The following 11 films that contain nickel are listed with their surface energy and work function, as calculated in Quantum ESPRESSO with PBEsol.

| crystal | crystal structure | film | surface energy (J/m²) | work function (eV) |
|---|---|---|---|---|
| VNi2(010) | Immm | 8.8 Å | 3.283 | 4.6 |
| CoNi2(100) | C2/m | 12.0 Å | 2.513 | 5.2 |
| HfNi2Si2(100) | I4/mmm | 5.6 Å | 2.501 | 4.7 |
| Ni3Cu4(100) | C2/m | 12.3 Å | 2.145 | 4.8 |
| Zn4Ni3Ag(010) | Cmmm | 18.0 Å | 2.017 | 4.5 |
| Ni2Ge(10-10) | P6_3/mmc | 10.3 Å | 1.864 | 4.9 |
| CoNi2Si6(100) | Immm | 3.8 Å | 1.663 | 4.6 |
| CoNiIrSi6(11-20) | P3m1 | 7.7 Å | 1.617 | 4.9 |
| LaNi2Ge2(100) | I4/mmm | 6.2 Å | 1.495 | 3.8 |
| NiCuSb2(11-20) | P-3m1 | 14.2 Å | 0.969 | 4.6 |
| NiS(11-20) | NiAs type | 5.1 Å | 0.664 | 5.2 |

For these crystals, work function and surface energy are not related in any evident way.